This table contains calculated formation energy, density and band gap for 10 crystals that contain oxygen. Method: AM05. Code: SIESTA.

```
crystal     structure  formation energy (eV/atom)  density (g/cm³)  band gap (eV)
NaO          P4_2/mmc                       -0.72            1.935          0.000
Mg3Zn5O8           Pm                       -1.96            4.573          1.432
TiGeO4           Pmmm                       -2.41            5.069          1.200
Li3Cu2SbO6       C2/m                       -1.32            5.117          0.000
BaYO3            Imma                       -2.84            5.468          0.000
SrMnNO2        P4/mmm                       -1.64            5.671          0.000
LaYNb2O8          I-4                       -3.28            5.739          3.829
La2O3             R-3                       -3.35            5.792          3.710
ZrO2         P4_2/nmc                       -3.50            6.103          3.913
TaRuSn2O6        Pmm2                       -1.61            7.987          0.000
```

A larger band gap mostly goes with a lower formation energy in these crystals. Counter to this, Mg3Zn5O8 combines a larger band gap than BaYO3 (1.432 eV against 0.000 eV) with a higher formation energy (-1.96 eV/atom against -2.84 eV/atom). With AM05, calculated band gaps usually fall below the measured values. These results do not establish that every crystal listed can be made. Some of the crystals exist only on paper.